Crystals that contain titanium, calculated density and volume per atom

The table below lists density and volume per atom for 12 crystals that contain titanium, calculated with PBEsol+D3(BJ) in GPAW 26.7.0. The mean atomic mass column is derived from the formula and was not calculated.

| crystal | density (g/cm³) | mean atomic mass (u) | volume per atom (Å³) |
|---|---|---|---|
| TiB2 (P6/mmm) | 4.7 | 23.2 | 8.16 |
| TiO (Pm-3m) | 4.9 | 31.9 | 10.77 |
| TiC (rock salt) | 5.1 | 29.9 | 9.68 |
| Ti2O (CdI2 type) | 5.3 | 37.2 | 11.58 |
| TiSe (P4/nmm) | 5.4 | 63.4 | 19.52 |
| Ti2Co (cubic Laves) | 6.4 | 51.6 | 13.41 |
| Ti3Sn (Cu3Au type) | 6.6 | 65.6 | 16.58 |
| Ti3Sn (Fm-3m) | 6.6 | 65.6 | 16.45 |
| TiCo (CsCl type) | 7.2 | 53.4 | 12.23 |
| Ti3Pt (Pm-3n) | 9.5 | 84.7 | 14.84 |
| TiRh3 (Cu3Au type) | 11.0 | 89.1 | 13.41 |
| TiAu (WC type) | 12.8 | 122.4 | 15.92 |

Volume per atom is largest for TiSe (19.52 Å³) and smallest for TiB2 (8.16 Å³). In most pairs of crystals, the one with the larger volume per atom also has the higher mean atomic mass. Compare TiSe and TiRh3: TiSe has the larger volume per atom (19.52 Å³, 13.41 Å³), yet its mean atomic mass of 63.4 u is lower than that of TiRh3, 89.1 u.